This report covers 10 crystals of four elements. Their minimum optical phonon frequency, elastic constant C13 and elastic constant C33 were obtained from MACE-MPA-0 calculations carried out with MACE 0.3.16.

| crystal | structure | min. optical phonon at Γ (cm⁻¹) | C13 (GPa) | C33 (GPa) |
|---|---|---|---|---|
| Ca4BiPO | I4mm | 67.62 | 21 | 93.7 |
| Zn5PbSe3S3 | P3m1 | 11.79 | 30 | 103.2 |
| ZnBeSi2As4 | I-42m | 91.69 | 60 | 111.0 |
| Sr2RuPbO6 | P4/mmm | -117.01 | 70 | 210.3 |
| Ba3HfSnO7 | I4mm | 63.07 | 73 | 214.4 |
| CdAu2Ru2Ge | P-6m2 | -84.62 | 98 | 274.9 |
| KLaZr2O6 | P4/mmm | -95.94 | 100 | 334.3 |
| NaLaHf2O6 | P4/mmm | -71.84 | 109 | 331.4 |
| ZrHf2VN4 | P3m1 | 84.82 | 132 | 493.9 |
| Fe5CoNiPt | P4/mmm | 97.30 | 165 | 224.6 |

- There is a tendency in the table: a higher elastic constant C13 mostly comes with a higher elastic constant C33.
- The tendency does not hold for Fe5CoNiPt and KLaZr2O6. The elastic constant C13 of Fe5CoNiPt is higher, 165 GPa compared with 100 GPa, but its elastic constant C33, 224.6 GPa, is lower than that of KLaZr2O6, 334.3 GPa.
- Sorted from the highest elastic constant C13 to the lowest elastic constant C13, the list starts with Fe5CoNiPt at 165 GPa and ends with Ca4BiPO at 21 GPa.

The table lists negative numbers for imaginary phonon frequencies, following the usual convention. A structure with such a frequency is not stable in this form.